For this exercise we take 13 crystals that contain niobium and tabulate their density and mean nearest-neighbour distance, values that were calculated with r2SCAN using the unnamed code. The mean atomic mass is fixed by the formula, so it is not among the calculated results.

<table>
<tr><th>crystal</th><th>mean atomic mass (u)</th><th>density (g/cm³)</th><th>mean nearest-neighbour distance (Å)</th></tr>
<tr><td>HfNbN2 (P6_3/mmc)</td><td>74.9</td><td>11.152</td><td>2.23</td></tr>
<tr><td>Nb3In (Pm-3n)</td><td>98.4</td><td>8.732</td><td>2.73</td></tr>
<tr><td>Ta2NbMo3 (P4/mmm)</td><td>123.8</td><td>12.357</td><td>2.78</td></tr>
<tr><td>Ba4NbSbS8 (C2/m)</td><td>72.9</td><td>4.344</td><td>2.67</td></tr>
<tr><td>TiNb3O8 (Cmmm)</td><td>37.9</td><td>5.489</td><td>1.99</td></tr>
<tr><td>Nb2AsP (Pc)</td><td>72.9</td><td>7.220</td><td>2.57</td></tr>
<tr><td>Ti3NbMn4 (C2/m)</td><td>57.0</td><td>7.123</td><td>2.56</td></tr>
<tr><td>TiNb2C3 (P-3m1)</td><td>45.0</td><td>6.851</td><td>2.21</td></tr>
<tr><td>Nb3VN4 (P-6m2)</td><td>48.2</td><td>7.761</td><td>2.18</td></tr>
<tr><td>TaNbP2O8 (Immm)</td><td>38.6</td><td>6.772</td><td>1.76</td></tr>
<tr><td>NbWC (R3m)</td><td>96.3</td><td>12.086</td><td>2.14</td></tr>
<tr><td>Hf2Nb2C3 (I4/mmm)</td><td>82.7</td><td>10.272</td><td>2.22</td></tr>
<tr><td>Ti2Nb4C3 (P-3m1)</td><td>55.9</td><td>6.754</td><td>2.17</td></tr>
</table>

Broadly speaking, the crystals with a larger mean nearest-neighbour distance are also those with a higher mean atomic mass, though the link is a tendency rather than a rule. A case that runs against it is Ti3NbMn4, whose mean nearest-neighbour distance of 2.56 Å exceeds the 2.14 Å of NbWC, while its mean atomic mass of 57.0 u is lower than the value for NbWC, 96.3 u.